### Computed density of states near the Fermi level and work function, sheets that contain selenium

For 6 sheets that contain selenium, the table gives the density of states near the Fermi level and work function as calculated with PBE in PySCF 2.15.1. A relaxation with PBE+D3(BJ) provides the crystal structures for these calculations.

```json
[
  {"crystal": "TiSnSe2S2", "form": "2 layers", "DOS within 0.2 eV of the Fermi level (states/eV per atom)": 0.244, "work function (eV)": 5.904},
  {"crystal": "TiSe2", "form": "2 layers", "DOS within 0.2 eV of the Fermi level (states/eV per atom)": 0.280, "work function (eV)": 5.398},
  {"crystal": "TaSnSe2S2", "form": "2 layers", "DOS within 0.2 eV of the Fermi level (states/eV per atom)": 0.402, "work function (eV)": 5.468},
  {"crystal": "CuSe", "form": "single layer", "DOS within 0.2 eV of the Fermi level (states/eV per atom)": 0.634, "work function (eV)": 5.584},
  {"crystal": "MoSnSe2S2", "form": "2 layers", "DOS within 0.2 eV of the Fermi level (states/eV per atom)": 0.338, "work function (eV)": 5.701},
  {"crystal": "MoTeSe", "form": "2 layers", "DOS within 0.2 eV of the Fermi level (states/eV per atom)": 0.335, "work function (eV)": 4.697}
]
```

Of all crystals in the table, CuSe has the highest density of states near the Fermi level (0.634 states/eV per atom) and TiSnSe2S2 the lowest (0.244 states/eV per atom). The density of states near the Fermi level does not follow the work function in any clear way here.